### Crystals of space group P-43m: band gap, maximum zone-centre phonon frequency without LO shift and density

The calculations cover 11 crystals of space group P-43m. They were run with PBEsol in GPAW. The table collects the resulting band gap, maximum zone-centre phonon frequency without LO shift and density. Note the difference in origin: the mean atomic mass is set by the formula, while the other values are calculated.

| crystal | band gap (eV) | max. phonon at Γ, no LO shift (cm⁻¹) | mean atomic mass (u) | density (g/cm³) |
|---|---|---|---|---|
| Au4NF | 0.0 | 667.62 | 136.81 | 12.3 |
| TiInF4 | 0.0 | 551.88 | 39.78 | 3.0 |
| CaLi3GaTe4 | 0.6 | 391.06 | 71.22 | 4.0 |
| Si3Ge4Sn | 0.2 | 386.44 | 61.69 | 4.4 |
| SiGe7 | 0.2 | 380.63 | 67.06 | 4.9 |
| SrLi3GaTe4 | 0.8 | 373.41 | 76.51 | 4.1 |
| Al3InAs4 | 1.3 | 361.26 | 61.93 | 4.3 |
| BaLi3GaTe4 | 1.3 | 352.09 | 82.03 | 4.2 |
| VCu3Te4 | 0.5 | 288.32 | 94.00 | 6.4 |
| Cd4Se3S | 0.6 | 258.05 | 89.83 | 5.5 |
| RbK3Na4Se4 | 2.0 | 177.06 | 50.88 | 2.6 |

The highest maximum zone-centre phonon frequency without LO shift in the table is that of Au4NF. The lowest is that of RbK3Na4Se4. Crystals with a higher maximum zone-centre phonon frequency without LO shift mostly have a smaller band gap. This is a tendency, not a strict rule. SrLi3GaTe4 and VCu3Te4 do not fit the tendency. SrLi3GaTe4 has a higher maximum zone-centre phonon frequency without LO shift (373.41 cm⁻¹, against 288.32 cm⁻¹ for VCu3Te4). Its band gap is larger all the same (0.8 eV, against 0.5 eV). The series CaLi3GaTe4 391.06 cm⁻¹, SrLi3GaTe4 373.41 cm⁻¹, BaLi3GaTe4 352.09 cm⁻¹ replaces one element by the next one down its group. The maximum zone-centre phonon frequency without LO shift goes down every time. PBEsol tends to give band gaps below the measured values.